## Crystals of space group Pmn2_1: computed density, volume per atom and formation energy

The table below lists the density, volume per atom and formation energy of 9 crystals of space group Pmn2_1, calculated with PBEsol in VASP 6.6.1.

```
crystal  density (g/cm³)  volume per atom (Å³)  formation energy (eV/atom)
TiNbO4             5.146                11.012                       −2.91
CdSO4              4.705                12.263                       −1.46
ZrHfAs4            8.530                18.474                       −0.87
FeAsI              7.610                18.742                       −0.13
AlGaPN             3.883                15.147                       −0.47
FeAsCl             5.862                15.694                       −0.36
In6FeOs            9.072                21.393                        0.02
GaInTe2            6.735                27.105                       −0.23
Zr2SiPb            8.370                20.719                       −0.48
```

- The highest formation energy in the table is found for In6FeOs (0.02 eV/atom), and the lowest formation energy for TiNbO4 (−2.91 eV/atom).
- Formation energy and volume per atom follow each other loosely: the crystals with a higher formation energy are mostly those with a larger volume per atom.
- An exception is found for AlGaPN and ZrHfAs4: AlGaPN has the higher formation energy of the two (−0.47 eV/atom against −0.87 eV/atom), yet its volume per atom is smaller (15.147 Å³ against 18.474 Å³).
- The same is seen when FeAsCl is compared with Zr2SiPb. Although the formation energy of FeAsCl is higher (−0.36 eV/atom vs. −0.48 eV/atom), the volume per atom of FeAsCl is smaller, at 15.694 Å³ compared with 20.719 Å³ for Zr2SiPb.
- The 3 crystals that contain iron have a mean formation energy of −0.16 eV/atom. For the remaining crystals it is −1.07 eV/atom.